Minimum direct gap, ionisation energy and electron affinity of films with (10-10) faces: calculated values

The values in the table are the minimum direct gap, ionisation energy and electron affinity of 8 films with (10-10) faces, each calculated with PBE in ABINIT.

```
crystal,crystal structure,film,minimum direct gap (eV),ionisation energy (eV),electron affinity (eV)
K3I2Br(10-10),P-3m1,8.6 Å,3.186,4.7,1.559
SiC(10-10),wurtzite,"8.0 Å, H-capped",3.157,5.0,1.982
AlN(10-10),wurtzite,8.1 Å,2.591,5.6,3.107
MgTe(10-10),wurtzite,8.0 Å,2.492,5.8,3.338
Al5GaN6(10-10),P31m,4.7 Å,1.904,5.4,3.501
ZrSiC2(10-10),P6_3mc,5.9 Å,0.880,4.4,3.626
Hg2SeS(10-10),P6_3mc,3.8 Å,0.533,5.4,4.893
Sc2InN3(10-10),P-3m1,8.5 Å,0.359,3.8,3.462
```

No crystal in the table exceeded the electron affinity of Hg2SeS(10-10), which came to 4.893 eV, and none fell below the 1.559 eV of K3I2Br(10-10). The electron affinity and the minimum direct gap tended to move in opposite directions in this table. The tendency did not hold for ZrSiC2(10-10) and Sc2InN3(10-10). Although ZrSiC2(10-10) had the larger electron affinity, 3.626 eV against 3.462 eV, its minimum direct gap was larger (0.880 eV against 0.359 eV).